In this example we computed the shear modulus and transverse speed of sound of 12 crystals of space group Amm2 that contain arsenic. Every calculation used PET-OMat-S and was run in UPET.

| crystal | shear modulus (GPa) | transverse speed of sound (km/s) |
|---|---|---|
| Hf2Ni8AsP3 | 77 | 2.8 |
| Al2B2AsP3 | 68 | 4.7 |
| Al2Ga2AsP3 | 45 | 3.6 |
| Ga4SbAsP2 | 38 | 2.9 |
| Ga4SbAs2P | 36 | 2.7 |
| Al4SbAs3 | 36 | 3.1 |
| Al4SbAs2P | 35 | 3.2 |
| Al3GaSbAs3 | 35 | 2.9 |
| Ga4SbAs3 | 34 | 2.6 |
| GaIn3As4 | 27 | 2.2 |
| Ga3InSb3As | 26 | 2.2 |
| In4SbAs3 | 22 | 2.0 |

The highest shear modulus in the table belonged to Hf2Ni8AsP3, with 77 GPa, and the lowest to In4SbAs3, with 22 GPa. As a rule, a higher shear modulus went along with a higher transverse speed of sound in this table. The rule was a tendency, and it had exceptions. The trend breaks for Hf2Ni8AsP3 and Al4SbAs2P. Although the shear modulus of Hf2Ni8AsP3 is higher (77 GPa, compared with 35 GPa for Al4SbAs2P), the transverse speed of sound of Hf2Ni8AsP3 is lower (2.8 km/s, compared with 3.2 km/s). Ga4SbAs2P was also an exception: its shear modulus was higher than that of Al3GaSbAs3 (36 GPa against 35 GPa), yet its transverse speed of sound was lower (2.7 km/s against 2.9 km/s). We then looked at a series in which one element moved down its group while the rest stayed the same: Al4SbAs3 36 GPa, Ga4SbAs3 34 GPa, In4SbAs3 22 GPa. Here the shear modulus fell each time.